## Maximum atomic spin moment and density of states near the Fermi level of crystals of two elements

Here we have 8 crystals of two elements, and the table gives their maximum atomic spin moment and density of states near the Fermi level as we calculate them with r2SCAN in the unnamed plane-wave code.

```
crystal  structure  max. spin moment of an atom (μB)  DOS within 0.2 eV of the Fermi level (states/eV per atom)
MnGa4        Im-3m                               1.1                                                        0.3
FeCo     CsCl type                               3.1                                                        0.3
CoAg          R-3m                               2.1                                                        0.5
TiCu2         Cmcm                               0.7                                                        0.6
FeMo        P4/nmm                               2.7                                                        0.6
CoW      CsCl type                               1.8                                                        0.7
FeMo     CsCl type                               2.6                                                        0.7
CoCu     CsCl type                               1.9                                                        0.9
```

Density of states near the Fermi level goes up and down with no clear relation to maximum atomic spin moment in these crystals. Averaging the maximum atomic spin moment over the 3 crystals that contain iron gives 2.8 μB. Over the remaining crystals it gives 1.5 μB.